# Sheets that contain chlorine: computed mean nearest-neighbour distance and effective hole mass

In the following table, 6 sheets that contain chlorine are compared by their mean nearest-neighbour distance and effective hole mass, each value calculated with PBEsol in Quantum ESPRESSO 7.5.

```
crystal	mean nearest-neighbour distance (Å)	hole mass (mₑ)
KBiCl4	2.76	4.59
CaCl2	2.72	3.09
NaBiCl4	2.71	2.29
PbCl2	2.89	1.83
LiBiCl4	2.63	1.13
CrClO	2.08	0.56
```

In most cases, a crystal with a larger mean nearest-neighbour distance also has a larger effective hole mass. Against this trend, PbCl2 has a larger mean nearest-neighbour distance than CaCl2 (2.89 Å and 2.72 Å), but an effective hole mass that is smaller, 1.83 mₑ as opposed to 3.09 mₑ. With 4.59 mₑ, KBiCl4 shows the largest effective hole mass of the set, whereas CrClO, at 0.56 mₑ, shows the smallest effective hole mass.